Here are elastic constant C12, volume per atom and elastic constant C11 for 15 crystals of three elements. All values come from PET-OMAD-S calculations run in UPET 0.3.1.

```
crystal                C12 (GPa)  volume per atom (Å³)  C11 (GPa)
Ta5Nb3C8 (R3m)            177.95                  11.0     479.96
ZrTaN2 (P-6m2)            163.55                  11.0     490.90
Ga4InN5 (R3m)             104.59                  12.2     295.55
LiCdC12 (P6/mmm)          132.26                  12.5     645.25
Ga6PN5 (P31m)             103.89                  12.6     288.26
PbAs2O6 (P-31m)           110.10                  13.0     258.15
ZrCdO3 (R-3)              160.45                  13.1     257.91
Nb4SeS3 (P-6m2)           114.42                  15.7     217.18
Be4CdS5 (R3m)              48.94                  16.0     136.44
Al4CuIr (P4/mmm)           47.73                  16.5     198.61
TaNbAg2 (P4/mmm)          114.80                  16.8     236.40
InAuGe (half-Heusler)      78.65                  21.8      65.52
Ga7As5P2 (R3m)             41.60                  21.9     127.14
Na3LiBr4 (P-43m)           14.15                  32.0      15.98
Ba3PbO (Pm-3m)             23.62                  32.0      67.19
```

There is a general tendency for a higher elastic constant C11 to come with a higher elastic constant C12. Not every pair follows it. For Ga4InN5 the elastic constant C11 is 295.55 GPa and for ZrCdO3 it is 257.91 GPa, but the elastic constant C12 of Ga4InN5 (104.59 GPa) is lower than that of ZrCdO3 (160.45 GPa). The elastic constant C12 of Ta5Nb3C8 is highest in the table at 177.95 GPa, while that of Na3LiBr4 is lowest at 14.15 GPa.